This table contains 14 films with (001) faces. For each, the band gap, electron affinity and ionisation energy were calculated with PBE0@PBE in GPAW. All calculations start from structures relaxed earlier with PBE.

\begin{tabular}{lrrrrr}
\hline
crystal & crystal structure & film & band gap (eV) & electron affinity (eV) & ionisation energy (eV) \\
\hline
Ta3N5(001) & Cmcm & 15.5 Å & 3.04 & 2.783 & 5.8 \\
YNbO4(001) & P2/c & 10.6 Å & 6.20 & 2.599 & 8.8 \\
AgCl(001) & rock salt & 11.2 Å & 3.38 & 3.831 & 7.2 \\
NaLuO2(001) & I4\_1/amd & 5.0 Å & 5.09 & 1.235 & 6.3 \\
SrI2(001) & Pnma & 8.5 Å & 4.05 & 3.391 & 7.4 \\
Si(001) & Cmcm & 6.4 Å, H-capped & 2.02 & 3.211 & 5.2 \\
K3BrCl2(001) & Immm & 13.8 Å & 6.18 & 0.897 & 7.1 \\
NbInO4(001) & P2/c & 7.8 Å & 5.03 & 3.175 & 8.2 \\
PbSe(001) & rock salt & 9.3 Å & 1.87 & 3.311 & 5.2 \\
BaSrS2(001) & – & 12 Å, Ba at the surface & 3.92 & 0.947 & 4.9 \\
BiS2(001) & C2/m & 22.0 Å & 2.47 & 3.374 & 5.8 \\
TlCl(001) & rock salt & 9.8 Å & 4.51 & 2.154 & 6.7 \\
MgF2(001) & rutile & 7.7 Å & 8.85 & 1.235 & 10.1 \\
KNaTe(001) & Pnma & 4.7 Å & 3.20 & 0.901 & 4.1 \\
\hline
\end{tabular}

Ordering the crystals by ionisation energy shows that the band gap is generally larger where the ionisation energy is higher. BiS2(001) and BaSrS2(001) depart from this tendency. The ionisation energy of BiS2(001) is higher (5.8 eV against 4.9 eV), but its band gap is smaller (2.47 eV against 3.92 eV).

The comparison of AgCl(001) with NaLuO2(001) gives a further exception. Although the ionisation energy of AgCl(001) is higher (7.2 eV against 6.3 eV), its band gap is smaller than that of NaLuO2(001) (3.38 eV against 5.09 eV). AgCl(001) and K3BrCl2(001) have nearly the same ionisation energy (7.2 eV and 7.1 eV) but clearly different band gaps (3.38 eV and 6.18 eV). The band gap ranges from 1.87 eV for PbSe(001) to 8.85 eV for MgF2(001).